Below are work function and surface energy of 8 films with (10-10) faces. They come from PBE calculations run in GPAW.

```
crystal	crystal structure	film	work function (eV)	surface energy (J/m²)
Zr2TiN3(10-10)	P-3m1	11.0 Å	3.59	2.5
InP(10-10)	NiAs type	13.4 Å	5.19	0.6
Zn(10-10)	hcp	6.8 Å	4.30	0.6
AlAg(10-10)	P-3m1	10.3 Å	4.34	0.7
TaMoN2(10-10)	P-3m1	10.0 Å	4.20	2.0
Ti2AlC(10-10)	P6_3/mmc	8.0 Å	3.84	2.5
Ta2C(10-10)	CdI2 type	5.4 Å	3.70	3.5
InCuO2(10-10)	R-3m	5.8 Å	5.55	1.2
```

Sorting by the surface energy roughly sorts the crystals by the work function in reverse. InCuO2(10-10) and Zn(10-10) go against the tendency. The surface energy is higher for InCuO2(10-10), at 1.2 J/m² against 0.6 J/m². Its work function is still larger, at 5.55 eV against 4.30 eV.